For this part of the report we calculated the change in volume per atom and distance to the site's neighbours of 15 point defects in crystals that contain gallium using PBE+D3(BJ) in the unnamed plane-wave code, and the results are collected in the table.

```
crystal      crystal structure                      defect  change in volume (%)  mean distance to neighbours (Å)
Ga2In2TeSe3                R3m  As-doped, cell of 32 atoms                  −1.1                             2.46
GaCuS2                  Pmn2_1  Br-doped, cell of 32 atoms                   2.9                             2.72
Ga2Tl2Se3S                P3m1                     16.7% P                  −1.7                             2.33
Ga2In2Se3S                P3m1                    8.33% As                  −1.1                             2.44
Ga8Te2Se3S3               P3m1  Ge-doped, cell of 48 atoms                   0.2                             2.63
GaIn7TeSe7                P3m1  As-doped, cell of 64 atoms                  −0.3                             2.60
Ga2GeSe                    R3m  Sn-doped, cell of 64 atoms                   1.0                             2.63
AlGaIn2Se3S               P3m1  Ge-doped, cell of 32 atoms                   1.2                             2.59
Ga3InSe4                  P3m1                    16.7% Sn                   2.3                             2.74
GaIn3S4                   P3m1  Hg-doped, cell of 32 atoms                  −1.1                             2.62
GaIn3Se2S2                P3m1   P-doped, cell of 32 atoms                  −0.8                             2.51
GaInTeSe                    Cm  Br-doped, cell of 32 atoms                  −0.2                             2.79
Ga3InTeSe3                P3m1                    16.7% Bi                   2.1                             2.83
Ga3InS4                   P3m1                      25% Cl                   0.0                             2.62
Ga3InSe2S2                P3m1  Pb-doped, cell of 32 atoms                   1.3                             2.70
```

The largest change in volume per atom we found belongs to Br-doped GaCuS2, at 2.9 %. The smallest belongs to Ga2Tl2Se3S with 16.7% P, at −1.7 %. Most of the time, the crystals whose distance to the site's neighbours is larger are also the ones whose change in volume per atom is larger. One case that goes against this is Br-doped GaInTeSe compared with Ge-doped AlGaIn2Se3S. With a distance to the site's neighbours of 2.79 Å against 2.59 Å, Br-doped GaInTeSe has the larger distance to the site's neighbours, but its change in volume per atom of −0.2 % is smaller than the 1.2 % of Ge-doped AlGaIn2Se3S. If we only looked at the distance to the site's neighbours, Sn-doped Ga2GeSe and Hg-doped GaIn3S4 would seem alike (2.63 Å and 2.62 Å), but the change in volume per atom separates them clearly (1.0 % against −1.1 %).